Listed are 14 sheets that contain selenium together with their electron affinity, ionisation energy and band gap. The values were calculated in VASP 6.6.1 with HSE06. The crystal structures had been relaxed with PBE+D3(BJ) before these calculations were performed.

```
crystal                                form  electron affinity (eV)  ionisation energy (eV)  band gap (eV)
PtSe2         parallel, Se over a deeper Se                    4.57                     5.2           0.58
Bi2Sb2Te3Se3                       2 layers                    4.58                     5.2           0.63
Bi2Se3                             3 layers                    5.02                     5.8           0.79
Bi2Se2S                            3 layers                    5.03                     5.8           0.81
Bi4Te5Se                           2 layers                    4.46                     5.3           0.83
ZrSn3Se8                           2 layers                    5.65                     6.5           0.87
Bi2Te2Se               parallel, Te over Bi                    4.43                     5.4           0.97
HfSe2                              3 layers                    4.89                     5.9           1.05
Sb2Se3                             2 layers                    4.10                     5.3           1.22
ZrHf3Se4S4                         2 layers                    5.01                     6.3           1.27
MoSe2                              5 layers                    3.99                     5.3           1.33
WMoSe4                             2 layers                    3.74                     5.4           1.68
InSe                               4 layers                    3.88                     5.9           1.98
GaSe          turned 180°, Se over a hollow                    3.57                     5.9           2.32
```

Crystals with a larger electron affinity tend, on the whole, to have a smaller band gap. The tendency does not hold for ZrSn3Se8 and PtSe2. With an electron affinity of 5.65 eV, ZrSn3Se8 exceeds PtSe2 (4.57 eV) in this respect, but its band gap of 0.87 eV is larger than that of PtSe2, which is 0.58 eV.